Calculated volume per atom, Young's modulus and band gap for crystals that contain strontium

Calculated with LDA in VASP: volume per atom, Young's modulus and band gap of 13 crystals that contain strontium.

| crystal | volume per atom (Å³) | Young's modulus (GPa) | band gap (eV) |
|---|---|---|---|
| SrClF (P4/nmm) | 18.395 | 79.5 | 5.5 |
| Sr2ZrSnO6 (Fm-3m) | 13.417 | 243.5 | 4.4 |
| BaSrHf2O6 (Fm-3m) | 13.701 | 282.6 | 3.6 |
| BaSrZr2O6 (Fm-3m) | 14.118 | 257.8 | 3.2 |
| BaSrTiSnO6 (F-43m) | 12.672 | 271.4 | 3.1 |
| BaSrTiSnO6 (Pmmm) | 12.669 | 269.8 | 2.8 |
| BaSrZrTiO6 (F-43m) | 12.966 | 268.8 | 2.4 |
| SrCaTi2O6 (Fm-3m) | 11.293 | 303.3 | 1.8 |
| SrSnO3 (cubic perovskite) | 13.147 | 250.3 | 1.6 |
| SrCaTe2 (P4/mmm) | 32.679 | 62.5 | 1.3 |
| BaSr2Al3Si3H3 (R3) | 18.564 | 105.7 | 0.5 |
| SrNbTeO2 (P4/mmm) | 18.776 | 117.6 | 0.0 |
| Sr2TiMnO6 (P4/mmm) | 10.972 | 314.6 | 0.0 |

The Young's modulus ranges from 62.5 GPa for SrCaTe2 to 314.6 GPa for Sr2TiMnO6. Volume per atom and Young's modulus tend to move in opposite directions. A larger volume per atom usually comes with a lower Young's modulus. BaSrHf2O6 and BaSrZrTiO6 go against this. BaSrHf2O6 has the larger volume per atom (13.701 Å³ against 12.966 Å³), yet its Young's modulus is higher: 282.6 GPa against 268.8 GPa. Split the table into the 10 crystals that contain oxygen and the rest. The mean Young's modulus is 258.0 GPa in the first group and 82.6 GPa in the second. Compared with measurement, LDA mostly gives slightly smaller volumes and thus slightly higher densities.